# Volume per atom and minimum optical phonon frequency computed for crystals that contain selenium

Calculations with r2SCAN+rVV10 in the unnamed plane-wave code were carried out for 17 crystals that contain selenium, and the resulting volume per atom and minimum optical phonon frequency are tabulated below. Values of the mean atomic mass derive from the formula rather than from the calculations.

```
crystal      structure  volume per atom (Å³)  min. optical phonon at Γ (cm⁻¹)  mean atomic mass (u)
Cd2TeSe            R3m                31.415                            28.34                   108
GaIn3Te2Se2       P3m1                31.236                            17.15                   103
Sn3TeSe5            R3                27.463                            58.37                    98
Sc3BiTe2Se4         Cm                27.267                            47.00                    91
Pb3SeS2           Immm                27.125                            26.48                   127
Ge3SnTe2Se2         Pm                26.977                            24.63                    94
GaTlSeS          P-6m2                25.892                            18.53                    96
GeSnSe2         Pmc2_1                25.415                            34.31                    87
ZnHg2SeS2         P3m1                24.441                            16.43                   102
HfSeS            P-3m1                23.765                            15.49                    97
Zr2SeS3           P3m1                23.523                            27.97                    60
Ge2TeSe2S         P3m1                23.264                            23.87                    77
MoTeSe           P-6m2                23.015                            24.51                   101
TiSnSe2S2         P3m1                22.813                            25.43                    65
NbSe2        CdI2 type                22.020                           151.11                    84
MoSe2              R3m                20.644                           170.20                    85
WMoSe2S2          P3m1                19.335                            16.11                    84
```

MoSe2 has the highest minimum optical phonon frequency of the table, 170.20 cm⁻¹, and HfSeS the lowest, 15.49 cm⁻¹. The mean atomic mass and the minimum optical phonon frequency do not appear to be related in any clear way here.